Summary of calculated Debye temperature, Poisson's ratio and density in crystals that contain cadmium

This table covers 13 crystals that contain cadmium. The Debye temperature, Poisson's ratio and density shown for each were computed with Stillinger-Weber, and the runs were done in LAMMPS 22 Jul 2025.

| crystal | elastic Debye temperature (K) | Poisson's ratio | density (g/cm³) |
|---|---|---|---|
| Zn3CdSe2S2 (Pm) | 323 | 0.30 | 4.889 |
| Zn2Cd2Se3S (Fmm2) | 284 | 0.28 | 5.318 |
| Cd4Se3S (P-43m) | 271 | 0.25 | 5.534 |
| Cd3HgSe2S2 (Pmm2) | 256 | 0.27 | 5.993 |
| ZnCd3Te2S2 (Cmm2) | 249 | 0.29 | 5.401 |
| ZnCd2HgSe3S (Pm) | 247 | 0.29 | 6.128 |
| ZnCdHg2S4 (P-42m) | 245 | 0.32 | 6.196 |
| CdHgSeS (I-4m2) | 229 | 0.29 | 6.665 |
| ZnCd3Te2Se2 (Cmm2) | 225 | 0.29 | 5.773 |
| Cd6Te3Se2S (P31m) | 223 | 0.28 | 5.716 |
| Cd6Te4SeS (Cm) | 213 | 0.28 | 5.744 |
| Cd2HgTe2Se (P3m1) | 185 | 0.31 | 6.633 |
| ZnCdHg4Te3Se3 (Cm) | 173 | 0.33 | 7.417 |

The Debye temperature and the density tend to move in opposite directions, so a higher Debye temperature usually comes with a lower density. Compare ZnCd2HgSe3S and Cd6Te3Se2S. The Debye temperature is higher for ZnCd2HgSe3S (247 K against 223 K), but the density of ZnCd2HgSe3S is higher (6.128 g/cm³ against 5.716 g/cm³), contrary to the trend. Of all the crystals listed, Zn3CdSe2S2 has the highest Debye temperature (323 K) and ZnCdHg4Te3Se3 the lowest (173 K). Keep in mind that such calculations say nothing about whether every one of these crystals can be made, and some are known only from theory.